# Crystals of space group R-3m: band gaps

For 9 crystals of space group R-3m, the table gives the band gaps as calculated with LDA (VWN). The calculations were run in FLEUR MaX-R8.1. These values were computed on structures that had already been relaxed with PBEsol. The mean atomic mass in the table is not a result of the calculations. It follows directly from the formula.

| crystal | band gap (eV) | mean atomic mass (u) |
|---|---|---|
| ZrTi2WC4 | 0.00 | 52 |
| PtRh | 0.00 | 149 |
| NiHgO2 | 0.00 | 73 |
| NiPd | 0.00 | 83 |
| ZrRuN2 | 0.39 | 55 |
| NiO | 0.42 | 37 |
| Zr3Si3N8 | 0.96 | 34 |
| RbYS2 | 2.07 | 60 |
| MgO | 4.06 | 20 |

On the whole, the mean atomic mass tends to be lower where the band gap is larger. This does not hold for RbYS2 and ZrTi2WC4. Although RbYS2 has a larger band gap, 2.07 eV against 0.00 eV, its mean atomic mass of 60 u is higher than the 52 u of ZrTi2WC4. Measured band gaps are usually larger than those calculated with LDA (VWN).